**Results on densities of states near the Fermi level for crystals of three elements**

Calculations with sX-LDA in VASP have now been completed for 6 crystals of three elements, and the table presents the resulting densities of states near the Fermi level. All calculations start from structures that had previously been relaxed with r2SCAN. It should be stated that the mean atomic mass follows from the formula alone and is not a calculated quantity.

<table>
<tr><th>crystal</th><th>DOS within 0.2 eV of the Fermi level (states/eV per atom)</th><th>mean atomic mass (u)</th></tr>
<tr><td>MoSiC2 (R3m)</td><td>0.25</td><td>37</td></tr>
<tr><td>In4BiSb3 (I4mm)</td><td>0.27</td><td>129</td></tr>
<tr><td>Al2Cu3Ag (P3m1)</td><td>0.25</td><td>59</td></tr>
<tr><td>Pt2TeSe (P4/mmm)</td><td>0.40</td><td>149</td></tr>
<tr><td>WSiC2 (R3m)</td><td>0.30</td><td>59</td></tr>
<tr><td>Cu3AgPt2 (P3m1)</td><td>0.26</td><td>115</td></tr>
</table>

Where the mean atomic mass is higher, the density of states near the Fermi level is usually higher too. The comparison of Cu3AgPt2 with WSiC2 runs against this tendency. Although the mean atomic mass of Cu3AgPt2 is higher, at 115 u compared with 59 u, its density of states near the Fermi level of 0.26 states/eV per atom is lower than the 0.30 states/eV per atom of WSiC2.